# Films with (10-10) faces: surface energy and work function

Listed below are 8 films with (10-10) faces together with their surface energy and work function, as obtained from calculations with PBE in VASP.

```
crystal            crystal structure    film  surface energy (J/m²)  work function (eV)
MgIn5(10-10)                   P-62m   5.0 Å                   0.43               3.995
K(10-10)                    P6_3/mmc  16.3 Å                   0.11               2.402
Al3Ni2(10-10)                  P-3m1   3.5 Å                   2.11               4.412
TaSiC2(10-10)                 P6_3mc   5.6 Å                   1.64               4.196
CuPd3Sn4(10-10)                P-3m1   7.1 Å                   0.84               4.106
TaCo2(10-10)                P6_3/mmc   8.3 Å                   2.75               4.290
CoAg(10-10)                     R-3m   3.9 Å                   1.17               4.525
Li2MgZnAg4(10-10)               R-3m   3.9 Å                   0.80               3.483
```

The crystals CoAg(10-10) and K(10-10) mark the two ends of the range in work function, with 4.525 eV and 2.402 eV, respectively. Crystals with a larger work function tend to have a higher surface energy as well, although the relation is not strict. Against this tendency, CoAg(10-10) has a larger work function than TaCo2(10-10) (4.525 eV and 4.290 eV) but a lower surface energy (1.17 J/m² and 2.75 J/m²).